Results for crystals that contain cobalt: mean nearest-neighbour distance, degree of spin polarisation near the Fermi level and net spin moment per atom

For each of 6 crystals that contain cobalt, the mean nearest-neighbour distance, degree of spin polarisation near the Fermi level and net spin moment per atom were calculated with AM05 using VASP and are given in the table below.

| crystal | structure | mean nearest-neighbour distance (Å) | degree of spin polarisation (%) | net moment per atom (μB) |
|---|---|---|---|---|
| Co3Pt | Cu3Au type | 2.5445 | 64 | 1.389 |
| TiNbAl2Co4 | P4/mmm | 2.5183 | 44 | 0.356 |
| LaCo5 | P6/mmm | 2.4928 | 80 | 1.117 |
| CoCu3 | R-3m | 2.4865 | 52 | 0.358 |
| Mn2ZnCoGe2 | P-6m2 | 2.4339 | 5 | 0.920 |
| CoNiS2 | R-3m | 2.1216 | 39 | 0.164 |

Crystals with a larger mean nearest-neighbour distance mostly have a higher degree of spin polarisation near the Fermi level as well. Co3Pt departs from the tendency relative to LaCo5: a larger mean nearest-neighbour distance (2.5445 Å against 2.4928 Å) with a lower degree of spin polarisation near the Fermi level (64 % against 80 %).